# Ionisation energy, electron affinity and band gap for a set of single layers

Below are 15 single layers with their ionisation energy, electron affinity and band gap, as calculated using GPAW with HSE06@PBE. Structures used here had been relaxed beforehand with PBEsol.

<table>
<tr><th>crystal</th><th>ionisation energy (eV)</th><th>electron affinity (eV)</th><th>band gap (eV)</th></tr>
<tr><td>GaClO</td><td>8.90</td><td>6.5</td><td>2.4</td></tr>
<tr><td>MoS3</td><td>6.45</td><td>5.3</td><td>1.2</td></tr>
<tr><td>Zr2SeS3</td><td>6.50</td><td>4.9</td><td>1.7</td></tr>
<tr><td>NaNbCl6</td><td>8.64</td><td>4.6</td><td>4.0</td></tr>
<tr><td>Bi6Te6Se2S</td><td>5.71</td><td>4.3</td><td>1.4</td></tr>
<tr><td>Pt2Se3S</td><td>6.24</td><td>4.2</td><td>2.0</td></tr>
<tr><td>MgIn2Se4</td><td>5.84</td><td>4.2</td><td>1.7</td></tr>
<tr><td>BiSb3Te4S2</td><td>5.18</td><td>4.0</td><td>1.1</td></tr>
<tr><td>Ga4Se3S</td><td>6.43</td><td>3.4</td><td>3.0</td></tr>
<tr><td>Mg2PbBr6</td><td>7.30</td><td>3.1</td><td>4.2</td></tr>
<tr><td>Mg2SnBr6</td><td>6.71</td><td>3.0</td><td>3.7</td></tr>
<tr><td>MgAl2S4</td><td>6.03</td><td>2.8</td><td>3.2</td></tr>
<tr><td>AlHSO</td><td>6.37</td><td>1.8</td><td>4.6</td></tr>
<tr><td>MgCl2</td><td>9.20</td><td>1.7</td><td>7.5</td></tr>
<tr><td>Na2SnH6O6</td><td>7.40</td><td>1.7</td><td>5.7</td></tr>
</table>

At the top of the band gap range sits MgCl2 with 7.5 eV. At the bottom is BiSb3Te4S2 with 1.1 eV. By and large, electron affinity decreases as band gap increases across these crystals.

Compare GaClO with BiSb3Te4S2. The band gap of GaClO is larger (2.4 eV against 1.1 eV), yet its electron affinity (6.5 eV) is larger than that of BiSb3Te4S2 (4.0 eV). Comparing NaNbCl6 with Ga4Se3S gives another exception. The band gap is larger for NaNbCl6 (4.0 eV, compared with 3.0 eV for Ga4Se3S), yet the electron affinity of NaNbCl6 is larger (4.6 eV, compared with 3.4 eV for Ga4Se3S). Averaged over the 8 crystals that contain sulfur, the band gap is 2.3 eV, against 4.2 eV for the rest.